Computed volume per atom and band gap: crystals of space group Cm that contain oxygen

PBEsol calculations in the unnamed code give the volume per atom and band gap shown below for 14 crystals of space group Cm that contain oxygen.

| crystal | volume per atom (Å³) | band gap (eV) |
|---|---|---|
| ScAl2GaO6 | 9.9 | 3.8 |
| LuAl2GaO6 | 10.8 | 3.1 |
| Sc2Zn2GaInO8 | 12.0 | 1.8 |
| TiVW2O8 | 12.0 | 0.0 |
| Gd3GaO6 | 14.8 | 2.4 |
| HfTiNbVO8 | 12.3 | 0.0 |
| NaLaZrHfO6 | 13.2 | 3.9 |
| TiV2MoO8 | 11.7 | 0.0 |
| VW3O8 | 11.7 | 0.0 |
| Nb2O5 | 12.7 | 2.6 |
| HfTi2O5 | 11.6 | 0.0 |
| In3Cu5O4 | 15.5 | 0.0 |
| Hf2WMoO10 | 13.5 | 0.6 |
| TaNb3O10 | 13.7 | 1.6 |

No clear link between the volume per atom and the band gap appears here. Mean band gap: 0.0 eV for the 4 crystals that contain vanadium, 2.0 eV for the others.

As is usual for PBEsol, the band gaps here are likely smaller than measured values.